You'll find 13 crystals of space group Cc listed below together with their effective electron mass, band gap and effective hole mass, each calculated with r2SCAN using VASP 6.6.1.

| crystal | electron mass (mₑ) | band gap (eV) | hole mass (mₑ) |
|---|---|---|---|
| TiGeN2O | 2.155 | 3.0 | 2.1 |
| Na4PbO3 | 1.540 | 2.4 | 3.5 |
| Na4GeO3 | 1.621 | 2.3 | 1.9 |
| Na4SnO3 | 1.353 | 2.1 | 1.9 |
| In2S3 | 0.236 | 2.1 | 0.8 |
| Ga2Se3 | 0.177 | 1.6 | 0.4 |
| Ga2Te2Se | 0.295 | 1.6 | 0.4 |
| AgHgAsS3 | 0.647 | 1.5 | 1.0 |
| ZnSiAsP | 0.348 | 1.4 | 0.2 |
| AgHgPS3 | 0.539 | 1.4 | 1.4 |
| Ga3As2P | 0.076 | 1.4 | 0.2 |
| Zn2P3C2N | 0.857 | 1.2 | 0.8 |
| ZnCd3HgSe5 | 0.072 | 0.7 | 0.2 |

Of all the crystals here, TiGeN2O has the largest effective electron mass (2.155 mₑ) and ZnCd3HgSe5 the smallest (0.072 mₑ). Broadly, the larger the effective electron mass, the larger the effective hole mass, though the rule is not strict. ZnSiAsP goes against this: its effective electron mass is larger than that of Ga2Se3 (0.348 mₑ against 0.177 mₑ), yet its effective hole mass is smaller (0.2 mₑ against 0.4 mₑ). Likewise, Zn2P3C2N has an effective electron mass of 0.857 mₑ and AgHgPS3 one of 0.539 mₑ, so the effective electron mass of Zn2P3C2N is larger. Even so, the effective hole mass of Zn2P3C2N (0.8 mₑ) is smaller than that of AgHgPS3 (1.4 mₑ).